For 17 crystals that contain niobium, the shear modulus and maximum zone-centre phonon frequency without LO shift were calculated with SevenNet-l3i5, using SevenNet 0.13.0. The table collects the results. The mean atomic mass in the table follows from the formula alone and needs no calculation.

```json
[
  {"crystal": "NbMo3", "structure": "P2/m", "mean atomic mass (u)": 95.2, "shear modulus (GPa)": 45.21, "max. phonon at Γ, no LO shift (cm⁻¹)": 230.61},
  {"crystal": "TiNbAl2Ru4", "structure": "R-3m", "mean atomic mass (u)": 74.9, "shear modulus (GPa)": 61.92, "max. phonon at Γ, no LO shift (cm⁻¹)": 288.20},
  {"crystal": "ScNbSi4", "structure": "Amm2", "mean atomic mass (u)": 41.7, "shear modulus (GPa)": 60.93, "max. phonon at Γ, no LO shift (cm⁻¹)": 374.51},
  {"crystal": "TaNbSi4", "structure": "Amm2", "mean atomic mass (u)": 64.4, "shear modulus (GPa)": 50.85, "max. phonon at Γ, no LO shift (cm⁻¹)": 396.96},
  {"crystal": "TiNbN2", "structure": "Pmm2", "mean atomic mass (u)": 42.2, "shear modulus (GPa)": 146.17, "max. phonon at Γ, no LO shift (cm⁻¹)": 509.03},
  {"crystal": "TiNbSiC", "structure": "R3m", "mean atomic mass (u)": 45.2, "shear modulus (GPa)": 68.80, "max. phonon at Γ, no LO shift (cm⁻¹)": 538.49},
  {"crystal": "Nb2WCN2", "structure": "P-6m2", "mean atomic mass (u)": 68.3, "shear modulus (GPa)": 71.71, "max. phonon at Γ, no LO shift (cm⁻¹)": 583.65},
  {"crystal": "NbVC", "structure": "P3m1", "mean atomic mass (u)": 52.0, "shear modulus (GPa)": 69.48, "max. phonon at Γ, no LO shift (cm⁻¹)": 611.95},
  {"crystal": "ZrNbPb2O6", "structure": "R3m", "mean atomic mass (u)": 69.5, "shear modulus (GPa)": 37.90, "max. phonon at Γ, no LO shift (cm⁻¹)": 699.38},
  {"crystal": "NbBiO4", "structure": "Cmmm", "mean atomic mass (u)": 61.0, "shear modulus (GPa)": 53.27, "max. phonon at Γ, no LO shift (cm⁻¹)": 707.69},
  {"crystal": "TiTaNbC3", "structure": "I4mm", "mean atomic mass (u)": 59.6, "shear modulus (GPa)": 172.33, "max. phonon at Γ, no LO shift (cm⁻¹)": 720.01},
  {"crystal": "NbSiC2", "structure": "P-4m2", "mean atomic mass (u)": 36.3, "shear modulus (GPa)": 42.05, "max. phonon at Γ, no LO shift (cm⁻¹)": 742.97},
  {"crystal": "Sr4ScNbO8", "structure": "C2/m", "mean atomic mass (u)": 44.0, "shear modulus (GPa)": 63.70, "max. phonon at Γ, no LO shift (cm⁻¹)": 751.15},
  {"crystal": "Sr2ScNbO6", "structure": "P4/mmm", "mean atomic mass (u)": 40.9, "shear modulus (GPa)": 78.51, "max. phonon at Γ, no LO shift (cm⁻¹)": 755.71},
  {"crystal": "YMg4NbO8", "structure": "I-4", "mean atomic mass (u)": 29.1, "shear modulus (GPa)": 26.74, "max. phonon at Γ, no LO shift (cm⁻¹)": 798.35},
  {"crystal": "Na2TaNbO6", "structure": "P4/m", "mean atomic mass (u)": 41.6, "shear modulus (GPa)": 97.41, "max. phonon at Γ, no LO shift (cm⁻¹)": 850.44},
  {"crystal": "ZrNbSi2O8", "structure": "I-4m2", "mean atomic mass (u)": 30.7, "shear modulus (GPa)": 84.07, "max. phonon at Γ, no LO shift (cm⁻¹)": 1010.71}
]
```

The highest maximum zone-centre phonon frequency without LO shift belongs to ZrNbSi2O8 (1010.71 cm⁻¹), the lowest maximum zone-centre phonon frequency without LO shift to NbMo3 (230.61 cm⁻¹). In general, the mean atomic mass is lower where the maximum zone-centre phonon frequency without LO shift is higher, though not in every case. ZrNbPb2O6 and ScNbSi4 go against the tendency. With 699.38 cm⁻¹ against 374.51 cm⁻¹, the maximum zone-centre phonon frequency without LO shift of ZrNbPb2O6 is higher, while its mean atomic mass, 69.5 u, is higher than that of ScNbSi4, 41.7 u. Among the 7 crystals that contain oxygen, the mean maximum zone-centre phonon frequency without LO shift is 796.20 cm⁻¹. The other crystals give a mean of 499.64 cm⁻¹.